Table of crystals that contain strontium with maximum atomic spin moment, density of states near the Fermi level and degree of spin polarisation near the Fermi level

The following table holds maximum atomic spin moment, density of states near the Fermi level and degree of spin polarisation near the Fermi level of 8 crystals that contain strontium, as computed with PW91 in GPAW. The structures come from an earlier relaxation with PBEsol, a different method from the one used here. Mean atomic mass needs no calculation. The formula fixes it.

| crystal | max. spin moment of an atom (μB) | mean atomic mass (u) | DOS within 0.2 eV of the Fermi level (states/eV per atom) | degree of spin polarisation (%) |
|---|---|---|---|---|
| SrCaHfIrO6 (I-4) | 0.55 | 59.4 | 0.432 | 55.5 |
| SrCaNbFeO6 (F-43m) | 0.92 | 37.2 | 0.377 | 100.0 |
| BaSrRu2O6 (Imm2) | 1.24 | 52.3 | 0.428 | 23.2 |
| SrZrFe2O6 (R32) | 2.58 | 38.7 | 0.433 | 75.1 |
| Sr2VFeO6 (P4/mmm) | 2.65 | 37.8 | 0.270 | 33.0 |
| Sr2MnS4 (I4/mmm) | 2.89 | 51.2 | 0.404 | 35.5 |
| Sr2Fe2S2OF2 (I4/mmm) | 2.93 | 45.0 | 0.446 | 15.3 |
| SrCaTaFeO6 (F-43m) | 3.80 | 46.0 | 0.234 | 6.1 |

The maximum atomic spin moment spans from 0.55 μB for SrCaHfIrO6 to 3.80 μB for SrCaTaFeO6. The maximum atomic spin moment and the degree of spin polarisation near the Fermi level tend to move in opposite directions: a larger maximum atomic spin moment usually comes with a lower degree of spin polarisation near the Fermi level. Not every pair follows the pattern. For Sr2MnS4 and BaSrRu2O6, the maximum atomic spin moments are 2.89 μB and 1.24 μB, so Sr2MnS4 has the larger maximum atomic spin moment, yet the degrees of spin polarisation near the Fermi level are 35.5 % and 23.2 %, and the degree of spin polarisation near the Fermi level of Sr2MnS4 is the higher one. For the 5 entries that contain iron, the mean maximum atomic spin moment comes to 2.58 μB. The other entries give 1.56 μB.